The table below collects the calculated work function, density of states near the Fermi level, mean nearest-neighbour distance and surface energy of 9 films with (110) faces, obtained with PBE in Quantum ESPRESSO.

```
crystal       crystal structure    film  work function (eV)  DOS within 0.2 eV of the Fermi level (states/eV per atom)  mean nearest-neighbour distance (Å)  surface energy (J/m²)
PdPt(110)              I4_1/amd   8.4 Å               5.153                                                      2.139                                2.699                   1.80
TaMo2(110)                 Fmmm   6.6 Å               3.931                                                      1.127                                2.632                   3.12
LaNiSi(110)              I4_1md   5.9 Å               3.299                                                      0.831                                2.490                   1.14
Fe2CoPd(110)             P4/mmm   5.8 Å               4.733                                                      0.687                                2.468                   1.97
MnNi(110)             CsCl type   6.2 Å               4.554                                                      0.677                                2.480                   1.77
PdSe2(110)                 Pa-3   8.8 Å               4.893                                                      0.570                                2.450                   0.48
MnAl2Cu(110)             P4/mmm   4.0 Å               4.442                                                      0.517                                2.543                   1.44
TiN(110)              rock salt  10.4 Å               3.151                                                      0.478                                2.060                   2.66
HfNbCN(110)              P4/mmm   4.5 Å               2.880                                                      0.453                                2.157                   1.52
```

- At the top of the range in mean nearest-neighbour distance stands PdPt(110) with 2.699 Å, while TiN(110), with 2.060 Å, sits at the bottom.
- Crystals with a larger mean nearest-neighbour distance mostly have a higher density of states near the Fermi level as well.
- One exception is MnAl2Cu(110): its mean nearest-neighbour distance is larger than that of Fe2CoPd(110) (2.543 Å against 2.468 Å), yet its density of states near the Fermi level, 0.517 states/eV per atom, is lower than that of Fe2CoPd(110), 0.687 states/eV per atom.